## The maximum shift of a host atom and density of states near the Fermi level of point defects in crystals that contain phosphorus

We consider here 8 point defects in crystals that contain phosphorus, whose maximum shift of a host atom and density of states near the Fermi level were computed with PBEsol in VASP 6.6.1 and are listed in the table that follows.

```
crystal    crystal structure                                            defect  max. shift of a host atom (Å)  DOS within 0.4 eV of the Fermi level (states/eV per atom)
SrAg4SbP                 R3m                      Sb vacancy, cell of 27 atoms                           0.94                                                      0.206
Al4Ga2PN5               P3m1  P-on-Al antisite (site 4 of 4), cell of 36 atoms                           0.61                                                      0.104
GaBAsP                  P3m1                As-on-B antisite, cell of 36 atoms                           0.43                                                      0.144
ZrP2                    Pnma                      Zr vacancy, cell of 23 atoms                           0.24                                                      0.270
KSrNbPO6               F-43m                      Sr vacancy, cell of 39 atoms                           0.11                                                      0.290
TaWMoP3                 P3m1                      Ta vacancy, cell of 23 atoms                           0.07                                                      0.350
MoP                 P6_3/mmc  P-on-Mo antisite (site 2 of 2), cell of 32 atoms                           0.06                                                      0.426
TaWMo2P4                Amm2  W-on-Mo antisite (site 1 of 2), cell of 24 atoms                           0.01                                                      0.438
```

On the whole, crystals with a larger maximum shift of a host atom have a lower density of states near the Fermi level, though the tendency is not without exceptions. Compare the Sb vacancy in SrAg4SbP with the P-on-Al antisite in Al4Ga2PN5: the maximum shift of a host atom is larger for the Sb vacancy in SrAg4SbP (0.94 Å, against 0.61 Å), whereas the density of states near the Fermi level is higher (0.206 states/eV per atom, against 0.104 states/eV per atom). At 0.94 Å, the maximum shift of a host atom of the Sb vacancy in SrAg4SbP is the largest in the table, whereas that of the W-on-Mo antisite in TaWMo2P4, at 0.01 Å, is the smallest.